The table below lists 6 point defects in crystals that contain indium together with their distance to the site's neighbours and change in volume per atom, all of which were calculated with PBE+D3 in SIESTA.

```
crystal    crystal structure                                          defect  mean distance to neighbours (Å)  change in volume (%)
GaInSe2                P-6m2                      Cd-doped, cell of 32 atoms                             2.63                  0.01
In2SbAs                 P3m1                                          25% Zn                             2.61                 -6.75
GaIn3Se4                P3m1  25% Sb, −2% biaxial strain in the (0001) plane                             2.93                  3.47
In5SbAs4               I-4m2                                          10% Sn                             2.72                  1.51
AlGaIn2P4                R3m                                          25% Te                             2.87                 10.37
GaIn3N4                 P3m1                                         6.25% C                             2.17                  0.31
```

- The two ends of the table in distance to the site's neighbours are GaIn3Se4 with 25% Sb, with 2.93 Å, and GaIn3N4 with 6.25% C, with 2.17 Å, the former having the largest distance to the site's neighbours and the latter the smallest distance to the site's neighbours.
- A general trend links the two properties, in that a larger change in volume per atom usually comes with a larger distance to the site's neighbours.
- A counterexample is provided by AlGaIn2P4 with 25% Te, whose change in volume per atom of 10.37 % is larger than the 3.47 % of GaIn3Se4 with 25% Sb, while its distance to the site's neighbours (2.87 Å) is nevertheless smaller than the 2.93 Å of GaIn3Se4 with 25% Sb.